**Gap between filled and empty levels and change in volume per atom in point defects in crystals that contain oxygen, calculated values**

This table covers 16 point defects in crystals that contain oxygen. It shows the gap between filled and empty levels and change in volume per atom of each. The values were computed with HSE06, using the unnamed plane-wave code.

| crystal | crystal structure | defect | gap between filled and empty levels (eV) | change in volume (%) |
|---|---|---|---|---|
| TiO2 | rutile | 12.5% La | 0.0 | 18.90 |
| CaO2 | C2/c | 5.56% Y | 0.0 | 0.41 |
| Ca3SiO | Imma | 8.33% S | 0.7 | 2.89 |
| SnO2 | rutile | 12.5% P | 0.7 | 14.48 |
| ZnO | wurtzite | 5.56% Te | 1.3 | 3.42 |
| ZrO2 | P2_1/c | 25% Ru | 1.7 | -2.17 |
| Ba2LaRuO6 | P-1 | S-doped, cell of 40 atoms | 2.0 | 2.31 |
| Y2Si2O7 | P2_1/m | Sb-doped, cell of 44 atoms | 2.1 | 1.63 |
| LiNbO3 | R3c | 12.5% Cu | 3.0 | 0.95 |
| Sr2TiO4 | I4/mmm | 2.78% Se | 3.0 | 2.46 |
| HfO2 | P4_2/nmc | 6.25% W | 3.1 | -0.82 |
| MgAl2O4 | spinel | 12.5% Se | 3.6 | 11.83 |
| BaTiO3 | R3m | Mg-doped, cell of 45 atoms | 4.1 | -1.02 |
| SrZrO3 | Pnma | S-doped, cell of 40 atoms | 4.6 | 2.75 |
| Sc6TeO12 | R-3 | In-doped, cell of 38 atoms | 5.3 | 0.75 |
| CaWO4 | I4_1/a | Ba-doped, cell of 24 atoms | 5.9 | 7.36 |

The change in volume per atom ranges from -2.17 % to 18.90 %. The low end is ZrO2 with 25% Ru. The high end is TiO2 with 12.5% La. Knowing the change in volume per atom does not help to predict the gap between filled and empty levels for these crystals.